### Crystals of two elements: formation energy, volume per atom and density of states near the Fermi level

Here are the calculated formation energy, volume per atom and density of states near the Fermi level of 10 crystals of two elements. Method: WC, run in GPAW 26.7.0. Mean atomic masses come from the formulas, not from the calculations.

```
crystal,structure,formation energy (eV/atom),volume per atom (Å³),mean atomic mass (u),DOS within 0.2 eV of the Fermi level (states/eV per atom)
AuBi,NiAs type,-0.08,25.230,203.0,0.39
OsRe3,Pm-3n,0.22,14.677,187.2,0.80
AuSn,CsCl type,-0.08,21.338,157.8,0.42
CoPt,CsCl type,0.12,13.245,127.0,1.69
Cu3Pt,Cu3Au type,-0.13,12.504,96.4,0.46
Al2Pt,P4/mmm,-0.59,17.520,83.0,0.42
GeSe,CsCl type,0.07,19.728,75.8,0.58
CrFe3,R-3m,0.06,11.008,54.9,1.14
TaAl5,R32,-0.19,16.084,52.6,0.21
TiAl5,R32,-0.20,16.057,30.5,0.71
```

Across the table, the volume per atom ranges from 11.008 Å³ for CrFe3 to 25.230 Å³ for AuBi. Where the density of states near the Fermi level is higher, the volume per atom is usually smaller. Not all crystals follow this. AuSn has a higher density of states near the Fermi level than TaAl5, 0.42 states/eV per atom against 0.21 states/eV per atom. Its volume per atom, 21.338 Å³, is still larger than the 16.084 Å³ of TaAl5.